## Crystals that contain potassium and their heat capacity at 300 K, Grüneisen parameter, effective electron mass and linear thermal expansion coefficient at 300 K

We have now calculated the heat capacity at 300 K, Grüneisen parameter, effective electron mass and linear thermal expansion coefficient at 300 K for 10 crystals that contain potassium, using PBEsol in VASP, and the results are collected in the table.

```
crystal              isobaric heat capacity at 300 K (J/(K·mol of atoms))  Grüneisen parameter at 300 K  electron mass (mₑ)  linear thermal expansion at 300 K (×10⁻⁶/K)
K2S (antifluorite)                                                     25                           1.3                0.35                                           27
KNa7Se4 (P-43m)                                                        25                           1.3                0.24                                           27
K2PdBr4 (P4/mmm)                                                       26                           1.4                0.74                                           47
K2Li2SeS (Imma)                                                        24                           1.4                0.30                                           28
K4Mg4Sb3P (I4mm)                                                       24                           1.2                0.17                                           22
KHF2 (I4/mcm)                                                          19                           1.9                0.56                                           47
K5Na3S4 (P-43m)                                                        25                           1.5                0.33                                           30
K2MgZnF6 (Fm-3m)                                                       23                           1.4                0.52                                           17
K2Se (antifluorite)                                                    25                           1.3                0.32                                           28
K8Te3Se (Pm-3m)                                                        25                           1.3                0.30                                           28
```

Where the effective electron mass is larger, the Grüneisen parameter is usually larger too. The trend does not hold for K2S compared with K2Li2SeS. With 0.35 mₑ against 0.30 mₑ, K2S has the larger effective electron mass, but its Grüneisen parameter of 1.3 is smaller than that of K2Li2SeS, which is 1.4. The effective electron mass ranges from 0.17 mₑ for K4Mg4Sb3P up to 0.74 mₑ for K2PdBr4. Not every crystal in this list is known to be makeable, and calculations like these cannot tell us. Some exist only on paper.